Listed below are 11 crystals that contain tellurium, each with its density and volume per atom as calculated with PBE+D3(BJ) in GPAW.

```json
[
  {"crystal": "GaIn3Te2Se2 (Cm)", "density (g/cm³)": 5.53, "volume per atom (Å³)": 31.0},
  {"crystal": "ScSbTe2Se (P2_1/m)", "density (g/cm³)": 5.82, "volume per atom (Å³)": 28.6},
  {"crystal": "GaAgTe2 (I-42d)", "density (g/cm³)": 5.97, "volume per atom (Å³)": 30.1},
  {"crystal": "TiTeSe (P-6m2)", "density (g/cm³)": 6.08, "volume per atom (Å³)": 23.2},
  {"crystal": "Sb2TeSe (P3m1)", "density (g/cm³)": 6.49, "volume per atom (Å³)": 28.8},
  {"crystal": "ZrHf2Te2Se4 (C2/m)", "density (g/cm³)": 7.25, "volume per atom (Å³)": 25.9},
  {"crystal": "Ti3TaTe8 (P-3m1)", "density (g/cm³)": 7.44, "volume per atom (Å³)": 25.0},
  {"crystal": "ZrPtTe2Se2 (P2/m)", "density (g/cm³)": 7.91, "volume per atom (Å³)": 24.5},
  {"crystal": "WMoTe2S2 (P-6m2)", "density (g/cm³)": 8.13, "volume per atom (Å³)": 20.4},
  {"crystal": "W4TeS7 (Cm)", "density (g/cm³)": 8.17, "volume per atom (Å³)": 18.4},
  {"crystal": "RhTe2 (CdI2 type)", "density (g/cm³)": 8.56, "volume per atom (Å³)": 23.2}
]
```

The density ranges from 5.53 g/cm³ for GaIn3Te2Se2 to 8.56 g/cm³ for RhTe2. As a rule, the density tends to be lower where the volume per atom is larger. For Ti3TaTe8, the volume per atom of 25.0 Å³ exceeds the 23.2 Å³ of TiTeSe, yet its density is higher, 7.44 g/cm³ against 6.08 g/cm³, contrary to the trend. Density is mean atomic mass over volume per atom, so Ti3TaTe8, with heavier atoms on average (112.11 u against 84.81 u), is denser than TiTeSe even though each of its atoms occupies more space.